Table of band gap, Fermi velocity and volume per atom for crystals that contain strontium

For 6 crystals that contain strontium, the band gap, Fermi velocity and volume per atom were calculated with SCAN using VASP 6.6.1 and are given below.

| crystal | structure | band gap (eV) | mean Fermi velocity (×10⁵ m/s) | volume per atom (Å³) |
|---|---|---|---|---|
| SrTl | CsCl type | 0.00 | 8.666 | 32.7 |
| SrAgO2 | P4/mmm | 0.00 | 8.544 | 14.8 |
| SrHg | CsCl type | 0.00 | 6.856 | 30.5 |
| K3Sr | Cu3Au type | 0.00 | 5.680 | 69.7 |
| Rb3Sr | Cu3Au type | 0.00 | 5.058 | 80.9 |
| Cs3Sr | Cu3Au type | 0.00 | 3.353 | 94.6 |

The largest volume per atom belongs to Cs3Sr (94.6 Å³). The smallest belongs to SrAgO2 (14.8 Å³). The volume per atom and the Fermi velocity tend to run in opposite directions: a larger volume per atom usually comes with a lower Fermi velocity.

SrTl and SrAgO2 run against this tendency. The volume per atom is 32.7 Å³ for SrTl and 14.8 Å³ for SrAgO2, but the Fermi velocity of SrTl, 8.666 ×10⁵ m/s, is higher than that of SrAgO2, 8.544 ×10⁵ m/s. The series K3Sr 69.7 Å³, Rb3Sr 80.9 Å³, Cs3Sr 94.6 Å³ differs in one element only, taken down its group, and the volume per atom increases throughout.